Exercise: mean nearest-neighbour distance, minimum direct gap and minimum optical phonon frequency across crystals that contain oxygen

Here 13 crystals that contain oxygen are compared by their mean nearest-neighbour distance, minimum direct gap and minimum optical phonon frequency, each value calculated with PBEsol as implemented in VASP.

| crystal | structure | mean nearest-neighbour distance (Å) | minimum direct gap (eV) | min. optical phonon at Γ (cm⁻¹) |
|---|---|---|---|---|
| Li5AsO | F-43m | 2.07 | 0.5 | −166 |
| Mg2ZrTiO6 | Fm-3m | 2.10 | 1.1 | −308 |
| TiC3O8 | Cmmm | 1.54 | 1.3 | −722 |
| ZrHfSn2O6 | P4/mmm | 2.22 | 1.7 | −181 |
| KO | P6_3/mmc | 2.13 | 2.2 | 81 |
| SrTiO3 | Amm2 | 2.07 | 2.3 | −25 |
| KSbO3 | R-3 | 2.12 | 3.0 | 131 |
| TaAlO4 | P-4m2 | 1.91 | 3.0 | −60 |
| Y2MgO4 | I4/mmm | 2.02 | 3.1 | −109 |
| LaIO | P4/nmm | 2.73 | 3.2 | 59 |
| MgGa2O4 | spinel | 1.98 | 3.3 | 133 |
| Na2GeO3 | Cmc2_1 | 1.93 | 3.3 | 131 |
| KLaC2O6 | Cm | 1.54 | 4.2 | 78 |

As a rule, though not without exceptions, a larger minimum direct gap goes together with a higher minimum optical phonon frequency in this table. Y2MgO4 runs against this trend. Its minimum direct gap is larger than that of KO (3.1 eV against 2.2 eV), yet its minimum optical phonon frequency is lower (−109 cm⁻¹ against 81 cm⁻¹).

Reading down the column, KLaC2O6 has the largest minimum direct gap, 4.2 eV, and Li5AsO the smallest, 0.5 eV. Splitting the table helps. For the 3 crystals that contain titanium, the mean minimum direct gap is 1.6 eV, and for the remaining ones it is 2.8 eV. As usual, imaginary phonon frequencies appear in the table with a negative sign. Where one occurs, the structure is not stable in this form.